# Crystals of space group P3m1: elastic constant C33, bulk modulus, density of states near the Fermi level and volume per atom

We calculate the elastic constant C33, bulk modulus, density of states near the Fermi level and volume per atom of 7 crystals of space group P3m1 with GFN1-xTB, using tblite 0.8.0, and collect the results in the table below.

```json
[
  {"crystal": "Ge4PbC3", "C33 (GPa)": 252, "bulk modulus (GPa)": 102, "DOS within 0.2 eV of the Fermi level (states/eV per atom)": 0.1, "volume per atom (Å³)": 16.858},
  {"crystal": "TaSi3Ge3C", "C33 (GPa)": 188, "bulk modulus (GPa)": 91, "DOS within 0.2 eV of the Fermi level (states/eV per atom)": 0.4, "volume per atom (Å³)": 19.192},
  {"crystal": "Si2Ge3C", "C33 (GPa)": 180, "bulk modulus (GPa)": 91, "DOS within 0.2 eV of the Fermi level (states/eV per atom)": 0.1, "volume per atom (Å³)": 19.915},
  {"crystal": "Si3Ge3PbC", "C33 (GPa)": 157, "bulk modulus (GPa)": 82, "DOS within 0.2 eV of the Fermi level (states/eV per atom)": 0.1, "volume per atom (Å³)": 21.607},
  {"crystal": "Si3Ge3SnC", "C33 (GPa)": 138, "bulk modulus (GPa)": 85, "DOS within 0.2 eV of the Fermi level (states/eV per atom)": 0.1, "volume per atom (Å³)": 20.764},
  {"crystal": "Si6GePb", "C33 (GPa)": 125, "bulk modulus (GPa)": 65, "DOS within 0.2 eV of the Fermi level (states/eV per atom)": 0.2, "volume per atom (Å³)": 24.386},
  {"crystal": "Ge7Pb", "C33 (GPa)": 109, "bulk modulus (GPa)": 62, "DOS within 0.2 eV of the Fermi level (states/eV per atom)": 0.1, "volume per atom (Å³)": 26.183}
]
```

For elastic constant C33, the values run between 109 GPa for Ge7Pb and 252 GPa for Ge4PbC3. The table shows a tendency for volume per atom to fall where elastic constant C33 rises. The tendency does not hold for Si3Ge3PbC and Si3Ge3SnC. With 157 GPa against 138 GPa, Si3Ge3PbC has the higher elastic constant C33, yet its volume per atom (21.607 Å³) is larger than that of Si3Ge3SnC (20.764 Å³).